**Outward shift of the neighbours and maximum shift of a host atom of point defects in crystals that contain phosphorus**

The table holds outward shift of the neighbours and maximum shift of a host atom for 20 point defects in crystals that contain phosphorus. The values come from PBEsol calculations run in the unnamed plane-wave code.

| crystal | crystal structure | defect | mean outward shift of neighbours (Å) | max. shift of a host atom (Å) |
|---|---|---|---|---|
| Li3PSe2S2 | C2 | Se vacancy, cell of 31 atoms | 0.069 | 1.05 |
| HgP4 | P2_1/c | P-on-Hg antisite, cell of 40 atoms | -0.054 | 0.67 |
| AlInP2 | P3m1 | Al vacancy, cell of 35 atoms | -0.143 | 0.60 |
| AlGa3P2N2 | Cm | Ga vacancy (next to 2 N), cell of 31 atoms | 0.283 | 0.58 |
| InBP2 | P3m1 | P vacancy (4-fold site), cell of 35 atoms | 0.286 | 0.41 |
| Al2InAs2P | P3m1 | In-on-P antisite, cell of 54 atoms | 0.186 | 0.38 |
| Al4Ga2P3N3 | P3m1 | Ga vacancy (3-fold site), cell of 47 atoms | 0.307 | 0.35 |
| ZnSnP2 | I-42d | Zn-on-P antisite, cell of 32 atoms | 0.121 | 0.34 |
| Al5In3P8 | Cm | In-on-P antisite (site 6 of 8), cell of 32 atoms | 0.200 | 0.31 |
| SrCaCu2P2 | P-3m1 | Ca-on-Cu antisite, cell of 24 atoms | 0.119 | 0.30 |
| AlGa3InP5 | R3m | In-on-P antisite (site 3 of 5), cell of 40 atoms | 0.214 | 0.23 |
| Al4Ga4As5P3 | Pm | Al-on-As antisite (site 1 of 5), cell of 32 atoms | 0.083 | 0.16 |
| WP2 | Cmc2_1 | P vacancy (5-fold site), cell of 35 atoms | 0.124 | 0.14 |
| HfP | P6_3/mmc | P-on-Hf antisite, cell of 32 atoms | -0.072 | 0.14 |
| Al4GaAsP4 | R3m | Ga-on-As antisite, cell of 70 atoms | 0.015 | 0.14 |
| Sr2Au2AsP | P-6m2 | Au-on-As antisite, cell of 24 atoms | 0.134 | 0.13 |
| Li6PBrO5 | F-43m | O vacancy (6-fold site), cell of 51 atoms | 0.114 | 0.11 |
| In4SbAsP2 | Pmm2 | As-on-P antisite, cell of 32 atoms | 0.067 | 0.07 |
| Ca3Zn2Cu2P4 | P-3m1 | Ca vacancy (next to 6 Cu and 6 P), cell of 32 atoms | -0.008 | 0.05 |
| TaNbP2 | Pc | P vacancy (site 1 of 2), cell of 31 atoms | 0.007 | 0.05 |

Outward shift of the neighbours does not follow maximum shift of a host atom in any clear way across these crystals. Outward shift of the neighbours ranges from -0.143 Å for the Al vacancy in AlInP2 to 0.307 Å for the Ga vacancy in Al4Ga2P3N3.